For 19 crystals of space group P3m1, effective hole masses were calculated with LDA, using GPAW. The results are collected below. The geometries come from a prior relaxation with rev-vdW-DF2. The mean atomic mass is not a calculated result. It follows from the chemical formula.

```
crystal      mean atomic mass (u)  hole mass (mₑ)
PtSn2SeS5                      75             1.5
W4Se7S                        110             1.1
ScGe2BiS5                      62             1.5
HfSn2SeS5                      73             0.5
Ge2BiSbTe5                    124             0.1
ZnPbSe2                       108             0.5
Mo2Te3Se                      109             1.8
BePbS2                         70             0.5
AlGe2BiS5                      60             0.8
WMoTe3S                       116             1.1
SnPb2I6                       144             0.8
Sn3Se5S                        87             0.6
Zr2SeS3                        60             0.3
YGeSb3Te7                     118             0.2
PtSnS4                         74             1.0
GeBi3SbS7                      87             0.4
Sn2SeS3                        69             0.5
GeBi3SbTe7                    143             0.1
W2Mo2Te5Se3                   120             0.7
```

The mean effective hole mass is 0.2 mₑ among the 4 crystals that contain antimony and 0.9 mₑ among the others. Knowing the effective hole mass of a crystal in this table says little about its mean atomic mass.